### Table of work function, density of states near the Fermi level and mean nearest-neighbour distance for films with (001) faces

The table below lists the work function, density of states near the Fermi level and mean nearest-neighbour distance of 16 films with (001) faces. All values were calculated with PBEsol in GPAW 26.7.0.

```
crystal          crystal structure                    film  work function (eV)  DOS within 0.2 eV of the Fermi level (states/eV per atom)  mean nearest-neighbour distance (Å)
PdSeS(001)                  P2_1/c                  11.6 Å                4.76                                                        0.3                               2.2740
Au(001)                        fcc                  10.4 Å                5.16                                                        0.3                               2.8849
GeC(001)                 rock salt                  10.8 Å                4.58                                                        0.3                               2.1422
Pt4Si2GeSn(001)                  –  7 Å, Sn at the surface                4.71                                                        0.4                               2.4261
PdSi(001)                     Pnma                  12.2 Å                4.62                                                        0.4                               2.4226
Li(001)                        fcc                  19.4 Å                3.13                                                        0.5                               3.0479
MnAu2(001)                  I4/mmm                   8.7 Å                4.92                                                        0.6                               2.7469
WMo(001)                      Imma                  13.3 Å                4.78                                                        0.7                               2.6688
Re2SiGe(001)                  P2_1                   9.7 Å                4.74                                                        0.7                               2.4260
WMoC(001)                   P2_1/c                   6.0 Å                4.35                                                        0.7                               2.0649
RuAs(001)                     Pnma                   6.3 Å                4.99                                                        0.7                               2.4349
CuSe2(001)                    Pa-3                   6.1 Å                5.25                                                        0.9                               2.4122
Ta(001)                        bcc                  16.4 Å                3.92                                                        1.1                               2.7999
Zr2Ag(001)                  I4/mmm                   6.0 Å                3.85                                                        1.8                               2.9350
Pd(001)                        fcc                   7.8 Å                5.23                                                        2.1                               2.7184
Rh(001)                        fcc                   3.8 Å                5.29                                                        2.3                               2.5755
```

Rh(001) had the largest work function of all the crystals, 5.29 eV, whereas the work function of Li(001) was the smallest, 3.13 eV. I looked for a link between density of states near the Fermi level and work function but found none that was clear in these data.